Below are the minimum direct gap, ionisation energy and electron affinity of 10 films with (110) faces. Each value was computed with revPBE in GPAW. Structural relaxation preceded the calculations and was done with PBEsol.

```
crystal,crystal structure,film,minimum direct gap (eV),ionisation energy (eV),electron affinity (eV)
ZrO2(110),I4_1/amd,5.7 Å,3.8,6.6,2.8
AgGaS2(110),I-42d,6.0 Å,1.9,5.9,4.0
ZnSe(110),–,"8 Å, Se at the surface",2.1,5.6,3.5
AlN(110),zinc blende,10.8 Å,2.8,5.5,2.8
GaP(110),zinc blende,3.8 Å,2.2,5.4,3.5
CsCl(110),CsCl type,17.3 Å,4.4,5.3,0.9
Zn2TeSe(110),–,"8 Å, Te at the surface",1.8,4.9,3.1
PbSe(110),rock salt,4.3 Å,1.8,4.5,2.9
CaYAsS(110),P4/mmm,5.7 Å,0.8,4.0,3.3
ScInN2(110),P4/mmm,9.1 Å,0.6,3.7,3.6
```

Of the crystals listed, CsCl(110) has the largest minimum direct gap, 4.4 eV, and ScInN2(110) has the smallest, 0.6 eV. With some exceptions, the crystals with larger minimum direct gaps are also those with higher ionisation energies. Compare CsCl(110) (minimum direct gap 4.4 eV, ionisation energy 5.3 eV) with AgGaS2(110) (minimum direct gap 1.9 eV, ionisation energy 5.9 eV). The minimum direct gap is larger for CsCl(110), but the ionisation energy is lower, contrary to the tendency.